### Calculated mean nearest-neighbour distance and surface energy for films with (010) faces that contain silicon

All values of mean nearest-neighbour distance and surface energy in this table come from PBEsol calculations performed with GPAW 26.7.0 on 11 films with (010) faces that contain silicon.

```json
[
  {"crystal": "Y2Al2SiGe(010)", "crystal structure": "Amm2", "film": "6.0 Å", "mean nearest-neighbour distance (Å)": 2.72, "surface energy (J/m²)": 1.4},
  {"crystal": "TiSi(010)", "crystal structure": "Cmmm", "film": "4.1 Å", "mean nearest-neighbour distance (Å)": 2.60, "surface energy (J/m²)": 1.3},
  {"crystal": "ScNbSiGe(010)", "crystal structure": "Pmc2_1", "film": "5.2 Å", "mean nearest-neighbour distance (Å)": 2.53, "surface energy (J/m²)": 2.3},
  {"crystal": "Sc2Pt3Si2(010)", "crystal structure": "Pbam", "film": "8.7 Å", "mean nearest-neighbour distance (Å)": 2.53, "surface energy (J/m²)": 2.0},
  {"crystal": "WMoSi4(010)", "crystal structure": "P2_1/m", "film": "9.0 Å", "mean nearest-neighbour distance (Å)": 2.53, "surface energy (J/m²)": 2.5},
  {"crystal": "TiPdSi2(010)", "crystal structure": "Pmc2_1", "film": "9.5 Å", "mean nearest-neighbour distance (Å)": 2.42, "surface energy (J/m²)": 1.5},
  {"crystal": "TiIrSi2(010)", "crystal structure": "P2_1/m", "film": "6.0 Å", "mean nearest-neighbour distance (Å)": 2.41, "surface energy (J/m²)": 1.6},
  {"crystal": "PtIrSi2(010)", "crystal structure": "Pmc2_1", "film": "6.0 Å", "mean nearest-neighbour distance (Å)": 2.32, "surface energy (J/m²)": 2.2},
  {"crystal": "Ni2SiGe(010)", "crystal structure": "Pmc2_1", "film": "5.6 Å", "mean nearest-neighbour distance (Å)": 2.26, "surface energy (J/m²)": 2.2},
  {"crystal": "Si2GeC(010)", "crystal structure": "Cm", "film": "3.4 Å", "mean nearest-neighbour distance (Å)": 1.94, "surface energy (J/m²)": 0.7},
  {"crystal": "Ge2SiN4(010)", "crystal structure": "P2_1/m", "film": "4.5 Å", "mean nearest-neighbour distance (Å)": 1.75, "surface energy (J/m²)": 2.5}
]
```

Here the surface energy and the mean nearest-neighbour distance appear to be largely unrelated.